### Results: net spin moments per atom for crystals of space group P6_3/mmc

For 9 crystals of space group P6_3/mmc I calculated the net spin moments per atom with LDA, using SIESTA. The results are in the table. Before these calculations I had relaxed all crystal structures with PBE. The mean atomic mass in the table is not a calculated result. It follows from the formula.

```
crystal  mean atomic mass (u)  net moment per atom (μB)
Co                         59                     1.588
Mn3Sn                      71                     1.248
Fe3Se2S                    60                     1.186
MnAlNi                     47                     1.044
CrSi                       40                     0.905
BaMnS3                     58                     0.585
SrVS3                      47                     0.139
Co3Mo                      68                     0.102
VPbS3                      71                     0.077
```

Of all entries, Co comes out with the largest net spin moment per atom (1.588 μB). The smallest net spin moment per atom is that of VPbS3, at 0.077 μB. In this set, knowing the mean atomic mass of a crystal tells me little about its net spin moment per atom.

Among the entries, 4 crystals contain sulfur. Their mean net spin moment per atom is 0.497 μB, while the others average 0.977 μB. Similar mean atomic mass does not mean similar net spin moment per atom here: Co (59 u, 1.588 μB) and BaMnS3 (58 u, 0.585 μB).